The table lists the elastic constant C44 and transverse speed of sound of 10 crystals of space group R3m, as calculated with PBE in GPAW 26.7.0. No calculation is required for the mean atomic mass, which is determined by the formula.

```
crystal     mean atomic mass (u)  C44 (GPa)  transverse speed of sound (km/s)
In2AsP                     83.88         25                               2.4
MgCdTe2                    97.98         11                               1.7
GeSnS2                     63.86         26                               2.1
Zn2TeSe                    84.33         21                               2.1
GeSnTeSe                   99.48         25                               1.9
GeTe                      100.11         26                               2.0
Al2AsP                     39.96         38                               3.8
ScTaPd2Sn2                112.69         49                               2.4
Ga2AsP                     61.34         39                               3.1
YScN2                      40.47         27                               2.9
```

Crystals with a higher elastic constant C44 tend to have a higher transverse speed of sound as well. This tendency is not followed by GeSnS2 and In2AsP. Although GeSnS2 has the higher elastic constant C44 (26 GPa against 25 GPa), its transverse speed of sound is lower (2.1 km/s against 2.4 km/s). The series Al2AsP 38 GPa, Ga2AsP 39 GPa, In2AsP 25 GPa differs only in one element, taken successively further down its group. No steady trend in the elastic constant C44 is seen.